# Poisson's ratio and formation energy of crystals of space group R-3

We start from a table of 12 crystals of space group R-3. The columns give the Poisson's ratio and formation energy, which were obtained from MACE-MPA-0 calculations run in MACE 0.3.16.

```
crystal      Poisson's ratio  formation energy (eV/atom)
Pd3PtSe8              0.3435                      -0.268
LaScB2Se6             0.3577                      -0.881
LaCu3S3               0.2930                      -0.889
ZnHgC2O6              0.3900                      -1.341
GePbB2O6              0.3038                      -2.103
SnPbB2O6              0.3141                      -2.138
Na2NbSbO6             0.2826                      -2.150
Li2NbSbO6             0.2184                      -2.221
AlInO3                0.2954                      -2.394
SiPbB2O6              0.3006                      -2.394
CaMgSi2O6             0.2558                      -2.919
La4Zr2HfO12           0.2891                      -3.620
```

Reading down the Poisson's ratio column, ZnHgC2O6 has the highest value at 0.3900, and Li2NbSbO6 has the lowest at 0.2184. In most rows, the Poisson's ratio is higher when the formation energy is higher. This is a tendency rather than a strict rule. An exception appears with LaCu3S3 and SnPbB2O6. Although LaCu3S3 has the higher formation energy (-0.889 eV/atom against -2.138 eV/atom), its Poisson's ratio of 0.2930 is lower than the 0.3141 of SnPbB2O6. A simple case is SiPbB2O6 0.3006, GePbB2O6 0.3038, SnPbB2O6 0.3141. Moving down the group, the Poisson's ratio increases at every step.